Change in volume per atom and distance to the site's neighbours, calculated with PBE+D3(BJ) in Quantum ESPRESSO 7.5, for 8 point defects in crystals that contain germanium. Values are below.

<table>
<tr><th>crystal</th><th>crystal structure</th><th>defect</th><th>change in volume (%)</th><th>mean distance to neighbours (Å)</th></tr>
<tr><td>PbGeO3</td><td>cubic perovskite</td><td>25% Ga</td><td>1.483</td><td>2.668</td></tr>
<tr><td>Si3Ge3Sn2</td><td>P3m1</td><td>16.7% As</td><td>1.584</td><td>2.473</td></tr>
<tr><td>BeGeS3</td><td>R3m</td><td>Bi-doped, cell of 35 atoms</td><td>2.341</td><td>2.665</td></tr>
<tr><td>SiGe5Sn2</td><td>P3m1</td><td>25% In</td><td>-0.216</td><td>2.604</td></tr>
<tr><td>Ge</td><td>diamond</td><td>12.5% B</td><td>-11.794</td><td>2.128</td></tr>
<tr><td>KNaGeF6</td><td>F-43m</td><td>16.7% O</td><td>1.983</td><td>1.859</td></tr>
<tr><td>GaGeTe</td><td>R-3m</td><td>12.5% As</td><td>-2.851</td><td>2.454</td></tr>
<tr><td>Si7GeC8</td><td>P3m1</td><td>14.3% Ga</td><td>2.442</td><td>1.999</td></tr>
</table>

For distance to the site's neighbours, PbGeO3 with 25% Ga is at the top with 2.668 Å and KNaGeF6 with 16.7% O at the bottom with 1.859 Å. Checked change in volume per atom against distance to the site's neighbours. No clear relation in this set.